The table lists the formation energy, lattice parameter a and maximum zone-centre phonon frequency without LO shift of 11 crystals of the CsCl type. All values were calculated with MACE-MPA-0 in MACE 0.3.16.

| crystal | formation energy (eV/atom) | a (Å) | max. phonon at Γ, no LO shift (cm⁻¹) |
|---|---|---|---|
| HfCu | -0.1017 | 3.231 | 119.0 |
| ZnAu | -0.2107 | 3.185 | 124.6 |
| HfCo | -0.3914 | 3.148 | 132.4 |
| HfOs | -0.7076 | 3.254 | 137.6 |
| TiCo | -0.3852 | 2.983 | 158.3 |
| CoRu | 0.3311 | 2.928 | 177.8 |
| CoAg | 0.5714 | 3.087 | 178.2 |
| NiPd | 0.0756 | 2.989 | 197.1 |
| NiSi | -0.2824 | 2.813 | 254.4 |
| AlCo | -0.6073 | 2.850 | 289.4 |
| AlFe | -0.3239 | 2.858 | 294.4 |

The lattice parameter a is largest for HfOs (3.254 Å) and smallest for NiSi (2.813 Å). The lattice parameter a and the maximum zone-centre phonon frequency without LO shift tend to move in opposite directions. A larger lattice parameter a mostly goes with a lower maximum zone-centre phonon frequency without LO shift.

Compare HfOs and ZnAu. HfOs has a larger lattice parameter a, 3.254 Å against 3.185 Å. Yet its maximum zone-centre phonon frequency without LO shift is higher, 137.6 cm⁻¹ against 124.6 cm⁻¹. A further exception is CoAg compared with TiCo. The lattice parameter a of CoAg is larger, 3.087 Å compared with 2.983 Å. Yet its maximum zone-centre phonon frequency without LO shift, 178.2 cm⁻¹, is higher than the 158.3 cm⁻¹ of TiCo. The mean lattice parameter a is 3.211 Å for the crystals that contain hafnium. There are 3 of them. The mean for all other crystals is 2.962 Å.